This table gives calculated values of band gaps for 9 crystals that contain aluminium. The calculations were done with PBE in FLEUR. The crystal structures used here had already been relaxed with LDA, which is a different method. The mean atomic mass is included for comparison. It follows from the formula rather than from the calculations.

\begin{tabular}{lrr}
\hline
crystal & mean atomic mass (u) & band gap (eV) \\
\hline
ScAlMgO4 (Imma) & 22.89 & 4.34 \\
Al4Ni2CuAg (P4/mmm) & 49.59 & 0.00 \\
AlCoW (P3\_112) & 89.92 & 0.00 \\
La2YAlO6 (R-3) & 48.97 & 4.34 \\
Sc2AlGa3N6 (C2/m) & 34.18 & 2.14 \\
Al3GaSb4 (P-4m2) & 79.71 & 0.89 \\
Al3AsP2 (Imm2) & 36.30 & 1.44 \\
Sc3AlN4 (Cmmm) & 27.23 & 0.20 \\
Mn2Al2SnPb (P4mm) & 81.62 & 0.00 \\
\hline
\end{tabular}

As a rule, crystals with a higher mean atomic mass have a smaller band gap, though there are exceptions. Compared with Sc3AlN4, La2YAlO6 has the higher mean atomic mass (48.97 u against 27.23 u), yet its band gap of 4.34 eV is larger than the 0.20 eV of Sc3AlN4.